### A table of computed band gaps for crystals that contain selenium

We calculated the band gaps of 17 crystals that contain selenium with r2SCAN. The runs were done in VASP. The table below collects the results. The geometries come from an earlier relaxation with PBE. We list the mean atomic mass for reference. It derives from the formula, not from the calculations.

| crystal | band gap (eV) | mean atomic mass (u) |
|---|---|---|
| Sc2GaSbTe5Se (Pm) | 0.000 | 99.84 |
| GeSnTeSe (P4/mmm) | 0.000 | 99.48 |
| Hg8Te3SeS4 (P3m1) | 0.000 | 137.17 |
| Pd4Se3S5 (R3) | 0.000 | 68.57 |
| RbSe4I (F-43m) | 0.000 | 88.04 |
| Na2ReSe4 (P-62m) | 0.000 | 78.30 |
| BaVSe3 (P6_3/mmc) | 0.000 | 85.04 |
| Ge3SnSe3S (R3m) | 0.467 | 75.70 |
| SnPb5Se2S4 (C2/m) | 0.515 | 120.07 |
| Cd3HgSe3S (Pm) | 0.560 | 100.85 |
| YTlSeO (Pmm2) | 0.782 | 97.06 |
| Zn2TeSe (R3m) | 0.952 | 84.33 |
| BaHgPbSe3 (P-6) | 1.118 | 130.34 |
| AgBiSe2 (P3m1) | 1.289 | 118.70 |
| Zn3CdSe4 (Amm2) | 1.356 | 78.05 |
| Mg3CdTe2Se2 (Cmm2) | 2.022 | 74.81 |
| Al2SeS (Pmn2_1) | 2.057 | 41.25 |

Knowing the band gap of a crystal here does not indicate its mean atomic mass in any clear way. Averaged over the 3 crystals that contain cadmium, the band gap is 1.313 eV. The other crystals give a mean of 0.513 eV.